# Formation energy, density and effective hole mass across crystals of space group R3m that contain phosphorus

The formation energy, density and effective hole mass below were calculated for 6 crystals of space group R3m that contain phosphorus with revPBE+D3(BJ), using CP2K.

```
crystal     formation energy (eV/atom)  density (g/cm³)  hole mass (mₑ)
Rb4ZnAsP                        −0.335             3.06             2.0
Cs4ZnAsP                        −0.321             3.65             1.3
SnPbAsP                          0.154             5.57             0.4
Al2AsP                          −0.453             3.18             0.3
AlIn6P7                         −0.191             4.52             0.2
Ga4InAs3P2                      −0.289             5.00             0.1
```

At 5.57 g/cm³, the density of SnPbAsP is the highest in the table. At 3.06 g/cm³, that of Rb4ZnAsP is the lowest. In most cases, a crystal with a higher density also has a higher formation energy. Not all crystals follow this. Al2AsP has a higher density than Rb4ZnAsP (3.18 g/cm³ against 3.06 g/cm³) but a lower formation energy (−0.453 eV/atom against −0.335 eV/atom).